Density and elastic constant C11 of crystals that contain nitrogen

The table lists the density and elastic constant C11 of 8 crystals that contain nitrogen, calculated with PET-OMat-S in UPET.

```json
[
  {"crystal": "WN", "structure": "wurtzite", "density (g/cm³)": 13.75, "C11 (GPa)": 403.3},
  {"crystal": "W3Mo2N5", "structure": "P-6m2", "density (g/cm³)": 13.12, "C11 (GPa)": 576.0},
  {"crystal": "NbMoN", "structure": "P4/nmm", "density (g/cm³)": 8.87, "C11 (GPa)": 456.3},
  {"crystal": "Fe2N3", "structure": "P-3m1", "density (g/cm³)": 6.38, "C11 (GPa)": 391.7},
  {"crystal": "ScIn5N6", "structure": "P-4m2", "density (g/cm³)": 6.14, "C11 (GPa)": 211.2},
  {"crystal": "Y2AsN", "structure": "P3m1", "density (g/cm³)": 4.46, "C11 (GPa)": 75.0},
  {"crystal": "B3AsN4", "structure": "P-43m", "density (g/cm³)": 4.33, "C11 (GPa)": 296.7},
  {"crystal": "Li12ReMoN8", "structure": "P-4m2", "density (g/cm³)": 3.64, "C11 (GPa)": 179.1}
]
```

The highest elastic constant C11 belongs to W3Mo2N5, the lowest to Y2AsN. The density tends to be higher where the elastic constant C11 is higher. One exception: W3Mo2N5 has a higher elastic constant C11 than WN (576.0 GPa against 403.3 GPa), while its density is lower (13.12 g/cm³ against 13.75 g/cm³).